### Density and volume per atom for crystals that contain indium

This table lists density and volume per atom for 12 crystals that contain indium. All values were calculated with revTPSS in VASP 6.6.1.

| crystal | density (g/cm³) | volume per atom (Å³) |
|---|---|---|
| InN (rock salt) | 8.364 | 12.8 |
| AlIn2N3 (I-4m2) | 5.965 | 13.9 |
| Ga3InSb4 (P-43m) | 5.542 | 30.4 |
| In4SbAs3 (P-43m) | 5.535 | 30.2 |
| ScInO3 (R32) | 5.520 | 12.5 |
| InAs (zinc blende) | 5.498 | 28.7 |
| MgGaInO4 (R3m) | 5.462 | 11.9 |
| GaIn2As3 (I-4m2) | 5.443 | 26.6 |
| Sc3In4BN8 (P3m1) | 5.193 | 14.3 |
| Al3InN4 (P-43m) | 4.474 | 11.7 |
| AlIn2P3 (I-4m2) | 4.042 | 23.9 |
| AlInP2 (R3m) | 3.666 | 23.1 |

Knowing the density of a crystal here says little about its volume per atom. To obtain density, divide the mean atomic mass by the volume per atom. Mass is in u and volume in Å³. The factor 1.6605 converts the result to g/cm³.

ScInO3 and InAs are close in density (5.520 g/cm³ and 5.498 g/cm³). They are far apart in volume per atom (12.5 Å³ and 28.7 Å³). The mean volume per atom is 28.5 Å³ for the 3 crystals that contain arsenic. For the remaining crystals it is 17.2 Å³.